A table of calculated Fermi velocity and mean nearest-neighbour distance for crystals of three elements

The table lists the Fermi velocity and mean nearest-neighbour distance of 9 crystals of three elements, calculated with revPBE+D3(BJ) in CP2K.

```
crystal           mean Fermi velocity (×10⁵ m/s)  mean nearest-neighbour distance (Å)
InPbS2 (P4/mmm)                             6.26                                 2.88
InPbSe2 (P4/mmm)                            6.00                                 2.98
InPbTe2 (P4/mmm)                            5.70                                 3.15
MgHgS2 (P4/mmm)                             5.54                                 2.67
CuBiSe2 (R-3m)                              5.06                                 2.71
InPbO2 (P4/mmm)                             5.02                                 2.55
AuBiS2 (P3m1)                               5.01                                 2.59
Cd2TeSe (R-3m)                              4.57                                 2.87
CuSnO2 (P4mm)                               3.47                                 2.05
```

Crystals with a larger mean nearest-neighbour distance mostly showed a higher Fermi velocity as well. The tendency did not hold for InPbTe2 compared with InPbS2: with a larger mean nearest-neighbour distance (3.15 Å against 2.88 Å), InPbTe2 had a lower Fermi velocity, 5.70 ×10⁵ m/s against 6.26 ×10⁵ m/s. The crystals InPbS2 and Cd2TeSe had nearly the same mean nearest-neighbour distance (2.88 Å and 2.87 Å) but clearly different values of Fermi velocity (6.26 ×10⁵ m/s and 4.57 ×10⁵ m/s).